Let me start with what is in the table: 7 crystals of space group P4/mmm that contain sulfur and their lattice parameter a, maximum zone-centre phonon frequency without LO shift and density of states near the Fermi level, each value from a SIESTA 5.4.2 calculation with PBEsol.

| crystal | a (Å) | max. phonon at Γ, no LO shift (cm⁻¹) | DOS within 0.2 eV of the Fermi level (states/eV per atom) |
|---|---|---|---|
| GaInS2 | 3.86 | 255 | 0.4 |
| GaCuS2 | 3.54 | 324 | 0.4 |
| HgGeTeS | 4.02 | 173 | 0.3 |
| CdHgTeS | 4.03 | 192 | 0.3 |
| CdSnS2 | 3.96 | 205 | 0.2 |
| Cd2SeS | 3.91 | 204 | 0.1 |
| MgSnS2 | 3.92 | 184 | 0.1 |

Most of the time, the crystal with the higher maximum zone-centre phonon frequency without LO shift is the one with the smaller lattice parameter a. Take CdHgTeS and HgGeTeS, though. The maximum zone-centre phonon frequency without LO shift of CdHgTeS is higher, 192 cm⁻¹ to 173 cm⁻¹, but its lattice parameter a, at 4.03 Å, is larger than the 4.02 Å of HgGeTeS. Nothing in the table has a lattice parameter a above that of CdHgTeS, 4.03 Å, or below that of GaCuS2, 3.54 Å.